### Calculated values of longitudinal speed of sound, Poisson's ratio and Young's modulus across crystals that contain lanthanum

We compute the longitudinal speed of sound, Poisson's ratio and Young's modulus of 14 crystals that contain lanthanum with r2SCAN, using the unnamed plane-wave code, and collect the results in the table below.

```
crystal                longitudinal speed of sound (km/s)  Poisson's ratio  Young's modulus (GPa)
LaScAl2O6 (P-3m1)                                    7.69             0.32                  191.0
KLaSn2O6 (Fm-3m)                                     6.93             0.26                  252.2
La2ZrHfO7 (Imma)                                     6.51             0.27                  234.1
ThLaRu6B4 (P6/mmm)                                   5.95             0.31                  270.6
LaAs (rock salt)                                     4.64             0.24                  108.8
La3TeS2 (I4/mmm)                                     4.47             0.29                   89.9
LaAl (CsCl type)                                     4.34             0.24                   79.0
LaSe (rock salt)                                     4.32             0.30                   88.8
LaRuC (P4/nmm)                                       3.86             0.30                   79.3
La4Mg3Zn (Im-3m)                                     3.72             0.25                   55.5
La4Bi3Sb (Pm-3m)                                     3.52             0.26                   75.6
LaPtBi (half-Heusler)                                3.48             0.32                   91.8
ThLaAg4 (P6/mmm)                                     3.28             0.35                   63.6
La3In (Cu3Au type)                                   3.09             0.29                   49.4
```

In this set, the Poisson's ratio does not follow the longitudinal speed of sound in any evident way. La4Bi3Sb and LaPtBi have nearly the same longitudinal speed of sound (3.52 km/s and 3.48 km/s) but clearly different Poisson's ratio (0.26 and 0.32).